### The band gap, work function and mean nearest-neighbour distance of films that contain magnesium

For 7 films that contain magnesium, we calculated the band gap, work function and mean nearest-neighbour distance with r2SCAN in the unnamed code, and the results are listed in the table.

```
crystal             crystal structure                    film  band gap (eV)  work function (eV)  mean nearest-neighbour distance (Å)
MgZnO2(100)                      Cmmm                  15.7 Å           0.00               6.025                                 1.92
Mg3Zn2O5(100)                    C2/m                   8.6 Å           0.00               5.130                                 1.97
Mg3Cu20Hg2P10(001)                  –  9 Å, Hg at the surface           0.00               4.745                                 2.30
Mg2TaPt3(110)                  P4/mmm                   8.1 Å           0.00               4.474                                 2.71
Mg4NiO5(100)                     C2/m                  12.8 Å           0.00               4.210                                 2.01
MgGa3Ni4(10-10)                  R-3m                   5.9 Å           0.00               4.173                                 2.40
Mg2Ge(311)               antifluorite                   9.6 Å           0.00               4.023                                 2.63
```

Of all the crystals listed, Mg2TaPt3(110) has the largest mean nearest-neighbour distance (2.71 Å) and MgZnO2(100) the smallest (1.92 Å). A larger work function usually goes with a smaller mean nearest-neighbour distance in this table. This is a tendency, and it has exceptions. A counterexample is Mg2TaPt3(110), which has a larger work function than MgGa3Ni4(10-10) (4.474 eV against 4.173 eV) and still a mean nearest-neighbour distance that is larger (2.71 Å against 2.40 Å).